Calculated values of shear modulus, volume per atom and formation energy for 12 crystals that contain carbon follow. Method: PET-OMat-S, program: UPET 0.3.1.

<table>
<tr><th>crystal</th><th>shear modulus (GPa)</th><th>volume per atom (Å³)</th><th>formation energy (eV/atom)</th></tr>
<tr><td>Ge2Sn3C (Imm2)</td><td>33</td><td>24.61</td><td>0.38</td></tr>
<tr><td>SiGe8SnC2 (Cm)</td><td>47</td><td>20.14</td><td>0.34</td></tr>
<tr><td>Si3GeC2 (Pmm2)</td><td>89</td><td>13.39</td><td>0.18</td></tr>
<tr><td>Mn6Cd2CN (P4/mmm)</td><td>33</td><td>12.83</td><td>−0.06</td></tr>
<tr><td>VMo7C4 (P3m1)</td><td>133</td><td>12.39</td><td>−0.19</td></tr>
<tr><td>ZrHfSiC (P4/mmm)</td><td>68</td><td>16.13</td><td>−0.39</td></tr>
<tr><td>NbVC2 (Imma)</td><td>175</td><td>10.31</td><td>−0.43</td></tr>
<tr><td>Ta2Nb2MoC5 (Imm2)</td><td>169</td><td>11.16</td><td>−0.44</td></tr>
<tr><td>ZrCrCN (R3m)</td><td>134</td><td>10.78</td><td>−0.72</td></tr>
<tr><td>Ti2VCN2 (I4/mmm)</td><td>173</td><td>9.48</td><td>−1.32</td></tr>
<tr><td>Ti4CN3 (C2/m)</td><td>173</td><td>9.76</td><td>−1.58</td></tr>
<tr><td>Zr3HfCN3 (Amm2)</td><td>145</td><td>12.25</td><td>−1.63</td></tr>
</table>

As a rule, the entries with higher shear moduli show smaller volumes per atom. Counterexample: ZrHfSiC, shear modulus 68 GPa, volume per atom 16.13 Å³, against Mn6Cd2CN, shear modulus 33 GPa, volume per atom 12.83 Å³. The shear modulus is higher for ZrHfSiC, the volume per atom larger.